Crystals of space group C2/m: Poisson's ratio, bulk modulus, maximum zone-centre phonon frequency without LO shift and mean nearest-neighbour distance

This table holds calculated values of Poisson's ratio, bulk modulus, maximum zone-centre phonon frequency without LO shift and mean nearest-neighbour distance for 8 crystals of space group C2/m. The calculations used MACE-MPA-0 and were run in MACE.

\begin{tabular}{lrrrr}
\hline
crystal & Poisson's ratio & bulk modulus (GPa) & max. phonon at Γ, no LO shift (cm⁻¹) & mean nearest-neighbour distance (Å) \\
\hline
ZrNbCo4Si4 & 0.2686 & 213 & 481 & 2.3350 \\
Pd2Pt3 & 0.3762 & 212 & 186 & 2.7865 \\
Mg2TiB6 & 0.1971 & 198 & 758 & 1.9528 \\
ScAlCu2O4 & 0.3250 & 149 & 698 & 1.8947 \\
Mg4SiSnO8 & 0.2797 & 143 & 660 & 1.9190 \\
LaYRu4As4 & 0.3062 & 125 & 253 & 2.5976 \\
TiZnO3 & 0.3349 & 110 & 791 & 1.8730 \\
Ca4SeCI2 & 0.2355 & 35 & 347 & 2.7749 \\
\hline
\end{tabular}

- The maximum zone-centre phonon frequency without LO shift and the mean nearest-neighbour distance tend to move in opposite directions. Where the maximum zone-centre phonon frequency without LO shift is higher, the mean nearest-neighbour distance is mostly smaller.
- An exception appears between Mg2TiB6 (maximum zone-centre phonon frequency without LO shift 758 cm⁻¹, mean nearest-neighbour distance 1.9528 Å) and ScAlCu2O4 (maximum zone-centre phonon frequency without LO shift 698 cm⁻¹, mean nearest-neighbour distance 1.8947 Å). The maximum zone-centre phonon frequency without LO shift is higher for Mg2TiB6, but its mean nearest-neighbour distance is larger.
- No crystal in the table exceeds the mean nearest-neighbour distance of Pd2Pt3, and none falls below that of TiZnO3.

Calculations of this kind do not show whether all of these crystals can be made. Some exist only on paper.